Here are 8 crystals of space group I4/mmm that contain nickel with their volume per atom and density. The values come from PBEsol calculations run in the unnamed plane-wave code. The mean atomic mass is taken from the formula, not from any of the calculations.

| crystal | mean atomic mass (u) | volume per atom (Å³) | density (g/cm³) |
|---|---|---|---|
| LuNi2B2C | 54 | 10.2 | 8.8 |
| La3Ni2O7 | 54 | 12.0 | 7.5 |
| Ni11Si4 | 51 | 10.8 | 7.8 |
| AlNi3 | 51 | 11.0 | 7.7 |
| YNi2B2C | 40 | 10.6 | 6.3 |
| Ni | 59 | 10.5 | 9.3 |
| BaNi2As2 | 81 | 19.3 | 7.0 |
| K2NiO2 | 34 | 19.4 | 2.9 |

Of all the crystals listed, K2NiO2 has the largest volume per atom and LuNi2B2C the smallest volume per atom: 19.4 Å³ and 10.2 Å³, respectively. The density and the volume per atom tend to move in opposite directions here. Where the density is higher, the volume per atom is usually smaller.

La3Ni2O7 and YNi2B2C go against it. The density of La3Ni2O7 is higher than that of YNi2B2C (7.5 g/cm³ and 6.3 g/cm³), but the volume per atom of La3Ni2O7 is larger: 12.0 Å³ compared with 10.6 Å³. Why is La3Ni2O7 denser when its volume per atom is larger? Its atoms are heavier on average, 54 u versus 40 u for YNi2B2C, and with density being mean atomic mass divided by volume per atom, that's the whole story.